For 8 crystals that contain bromine, the table gives the shear modulus, density, Grüneisen parameter and linear thermal expansion coefficient at 300 K. The calculations used PET-OMAD-S as implemented in UPET 0.3.1.

```
crystal           shear modulus (GPa)  density (g/cm³)  Grüneisen parameter at 300 K  linear thermal expansion at 300 K (×10⁻⁶/K)
LiAg3Br4 (Pm-3m)                   11             6.00                           2.3                                         31.2
Na4BrCl3 (Pm-3m)                   15             2.49                           1.7                                         40.8
Rb4BrCl3 (Pm-3m)                    8             3.01                           1.7                                         40.8
K2BrCl (P4/mmm)                     9             2.44                           1.7                                         42.2
CsK3Br4 (Pm-3m)                     7             3.05                           1.7                                         42.7
Rb2IBr (P4/mmm)                     6             3.51                           1.6                                         40.2
Cu4I3Br (P-43m)                    15             5.88                           1.4                                         15.1
Cu4IBr3 (P-43m)                    13             5.62                           1.1                                         12.8
```

There is a tendency for the linear thermal expansion coefficient at 300 K to decrease as the density increases. For LiAg3Br4 and Cu4IBr3 the order is not as expected. LiAg3Br4 has a higher density (6.00 g/cm³ against 5.62 g/cm³) and a larger linear thermal expansion coefficient at 300 K (31.2 ×10⁻⁶/K against 12.8 ×10⁻⁶/K).

CsK3Br4 and Na4BrCl3 likewise depart from the trend. Of the two, CsK3Br4 has the higher density (3.05 g/cm³ and 2.49 g/cm³). The linear thermal expansion coefficient at 300 K of CsK3Br4 (42.7 ×10⁻⁶/K) is nonetheless larger than that of Na4BrCl3 (40.8 ×10⁻⁶/K). The mean linear thermal expansion coefficient at 300 K is 22.7 ×10⁻⁶/K over the 3 crystals that contain iodine and 39.5 ×10⁻⁶/K over the remaining ones.